The refractive index, elastic constant C12, Debye temperature and effective electron mass of 11 crystals that contain aluminium follow, all computed in Quantum ESPRESSO 7.5 with PBE.

| crystal | long-wavelength refractive index | C12 (GPa) | elastic Debye temperature (K) | electron mass (mₑ) |
|---|---|---|---|---|
| NaAlO2 (R-3m) | 1.719 | 91.89 | 797.4 | 0.39 |
| AlF3 (ReO3 type) | 1.376 | 38.38 | 735.8 | 0.54 |
| ZnAl2O4 (spinel) | 1.864 | 147.22 | 735.0 | 0.34 |
| AlInO3 (R3c) | 2.062 | 144.09 | 600.1 | 0.28 |
| AlP (zinc blende) | 2.856 | 60.89 | 543.7 | 0.33 |
| AlP (wurtzite) | 2.866 | 55.79 | 535.5 | 0.33 |
| Al4AsP3 (P-43m) | 2.901 | 56.63 | 490.4 | 0.30 |
| Al2AsP (R3m) | 2.971 | 45.85 | 448.3 | 0.33 |
| Al4As3P (P-43m) | 3.034 | 51.69 | 413.8 | 0.31 |
| AlAs (zinc blende) | 3.097 | 48.80 | 384.1 | 0.32 |
| AlInP2 (P-4m2) | 3.084 | 31.32 | 376.6 | 0.15 |

Of all entries, AlInP2 shows the lowest Debye temperature, 376.6 K, and NaAlO2 the highest Debye temperature, 797.4 K. As a rule, where the refractive index is higher, the Debye temperature is lower. Exceptions exist, among them NaAlO2 and AlF3. The refractive index of NaAlO2 is higher (1.719 versus 1.376), while its Debye temperature is higher (797.4 K versus 735.8 K). The 3 crystals that contain oxygen have a mean Debye temperature of 710.8 K, the rest 491.0 K.